The table below lists the volume per atom and bulk modulus of 9 crystals of space group C222_1, calculated with MACE-MPA-0 in MACE 0.3.16.

```
crystal,volume per atom (Å³),bulk modulus (GPa)
AlGaBP3,17.437,88.3
Li2AlGaO4,11.324,88.6
GaIn2Sb3,33.834,43.5
AlGaBSb3,25.630,59.0
NaLiAl2O4,12.049,81.9
SnSiO4,17.928,19.2
AlGaBAs3,20.107,74.7
AlGaBN3,9.112,206.4
Si2Ge3Pb,24.569,53.5
```

The volume per atom and the bulk modulus tend to run in opposite directions: where the volume per atom is larger, the bulk modulus is usually lower. An exception: AlGaBSb3 has a larger volume per atom than SnSiO4 (25.630 Å³ and 17.928 Å³), but the bulk modulus of AlGaBSb3, 59.0 GPa, is higher than that of SnSiO4, 19.2 GPa. The bulk modulus ranges from 19.2 GPa for SnSiO4 to 206.4 GPa for AlGaBN3. Of the crystals in the table, 6 contain aluminium. Their mean bulk modulus is 99.8 GPa, against 38.7 GPa for the others.